Calculated refractive index, mean nearest-neighbour distance and density of crystals of three elements

The table below lists the refractive index, mean nearest-neighbour distance and density of 6 crystals of three elements, as they were calculated with r2SCAN in the unnamed plane-wave code. No calculation was needed for the mean atomic mass, which was obtained from the formula of each crystal.

```
crystal	structure	long-wavelength refractive index	mean nearest-neighbour distance (Å)	density (g/cm³)	mean atomic mass (u)
BaSnS2	P2_1/c	2.506	2.71	4.481	80.04
Zn2SeS	R3m	2.423	2.36	4.751	60.45
Be2TeSe	P-4m2	2.507	2.32	4.696	56.15
AlAgO2	P6_3/mmc	2.304	1.97	6.293	41.71
Hf2GeN4	I-42d	2.621	1.92	9.043	69.38
Ta2MoO8	Cmm2	2.331	1.87	6.400	53.26
```

Of all the crystals listed, BaSnS2 had the largest mean nearest-neighbour distance and Ta2MoO8 the smallest. The density and the mean nearest-neighbour distance largely ran against each other: a higher density usually came with a smaller mean nearest-neighbour distance. This did not hold for Zn2SeS and Be2TeSe. The density of Zn2SeS was higher (4.751 g/cm³ against 4.696 g/cm³), while its mean nearest-neighbour distance was larger (2.36 Å against 2.32 Å).